## Calculated formation energy and volume per atom of crystals of space group Pnma

For 10 crystals of space group Pnma we list here the formation energy and volume per atom, which were obtained from calculations with PBE, carried out in VASP 6.6.1. Of the quantities in the table, only the mean atomic mass is not a calculated result, being given by the formula of each crystal.

| crystal | formation energy (eV/atom) | volume per atom (Å³) | mean atomic mass (u) |
|---|---|---|---|
| Mn2In3Pb2 | 0.22 | 23.91 | 124 |
| TbNiSn | -0.67 | 20.56 | 112 |
| ZrAs2 | -0.86 | 19.38 | 80 |
| HoMnRh | -0.45 | 18.99 | 108 |
| TbNiGe | -0.79 | 17.92 | 97 |
| NdGaNi2 | -0.47 | 17.08 | 83 |
| HfNiAu3 | -0.38 | 16.79 | 166 |
| TaFeP2 | -0.70 | 13.69 | 75 |
| CoNiSi | -0.49 | 10.80 | 49 |
| TaCoB2 | -0.64 | 9.56 | 65 |

The volume per atom and the mean atomic mass tend to go together: where the volume per atom is larger, the mean atomic mass is mostly higher as well. A departure from this tendency is seen for ZrAs2 and HfNiAu3. Of the two, ZrAs2 has the larger volume per atom, 19.38 Å³ compared with 16.79 Å³, whereas its mean atomic mass, 80 u, is lower than the 166 u of HfNiAu3. A similar volume per atom does not imply a similar mean atomic mass, as NdGaNi2 and HfNiAu3 show: their volumes per atom of 17.08 Å³ and 16.79 Å³ nearly coincide, while their mean atomic masses are 83 u and 166 u.